For 10 crystals of space group P4/nmm, we calculated the minimum optical phonon frequency, maximum zone-centre phonon frequency without LO shift, transverse speed of sound and elastic constant C13 with PBEsol, using VASP 6.6.1, and collect the results in the following table.

\begin{tabular}{lrrrr}
\hline
crystal & min. optical phonon at Γ (cm⁻¹) & max. phonon at Γ, no LO shift (cm⁻¹) & transverse speed of sound (km/s) & C13 (GPa) \\
\hline
InAuSb & 49.3 & 137.61 & 1.09 & 66 \\
PbIF & 40.8 & 265.58 & 1.28 & 15 \\
SrIF & 58.5 & 288.61 & 1.70 & 14 \\
RbAgS & 56.3 & 220.55 & 1.70 & 22 \\
KMgBi & 54.6 & 248.98 & 1.72 & 12 \\
RbCdP & 71.5 & 248.15 & 1.92 & 16 \\
SrBrF & 90.9 & 288.09 & 2.20 & 36 \\
TiAu & 105.2 & 289.95 & 2.40 & 133 \\
ZrCuSn2 & 55.4 & 206.12 & 2.44 & 77 \\
SrClF & 104.8 & 311.02 & 2.56 & 43 \\
\hline
\end{tabular}

At the two ends of the range in transverse speed of sound are SrClF, with 2.56 km/s, and InAuSb, with 1.09 km/s. In most cases, a higher transverse speed of sound goes together with a higher minimum optical phonon frequency.

ZrCuSn2 is an exception to this trend: its transverse speed of sound is higher than that of RbCdP (2.44 km/s against 1.92 km/s), yet its minimum optical phonon frequency is lower (55.4 cm⁻¹ against 71.5 cm⁻¹). The series SrClF 2.56 km/s, SrBrF 2.20 km/s, SrIF 1.70 km/s differs in a single element, taken from successive rows of one group, and the transverse speed of sound drops steadily along it. TiAu and ZrCuSn2 have nearly the same transverse speed of sound (2.40 km/s and 2.44 km/s), but their minimum optical phonon frequency differs clearly: 105.2 cm⁻¹ for TiAu and 55.4 cm⁻¹ for ZrCuSn2.